MACE was used with MACE-MPA-0 to calculate volume per atom, formation energy and density. The calculations cover 8 crystals of space group P4_2/mcm. The table below gives the results. The mean atomic mass is not a calculated result. It follows directly from the chemical formula.

| crystal | volume per atom (Å³) | mean atomic mass (u) | formation energy (eV/atom) | density (g/cm³) |
|---|---|---|---|---|
| Sb2O3 | 15.32 | 58.3 | -1.2161 | 6.32 |
| SrCaRu2O6 | 12.22 | 42.6 | -1.9094 | 5.79 |
| Sc2O3 | 13.49 | 27.6 | -3.2763 | 3.40 |
| FeGePb | 18.62 | 111.9 | 0.2952 | 9.98 |
| GaInTeSe | 29.61 | 97.8 | -0.4056 | 5.48 |
| SrHf2PbO6 | 14.07 | 74.8 | -3.1374 | 8.82 |
| Y2O3 | 16.43 | 45.2 | -3.3818 | 4.57 |
| BaSrHf2O6 | 14.46 | 67.8 | -3.5274 | 7.79 |

The volume per atom and the mean atomic mass mostly rise together. Where the volume per atom is larger, the mean atomic mass is usually higher too. Compare Y2O3 with SrHf2PbO6. The volume per atom is 16.43 Å³ for Y2O3 and 14.07 Å³ for SrHf2PbO6, so it is larger for Y2O3. The mean atomic mass is 45.2 u for Y2O3 and 74.8 u for SrHf2PbO6, which is lower for Y2O3.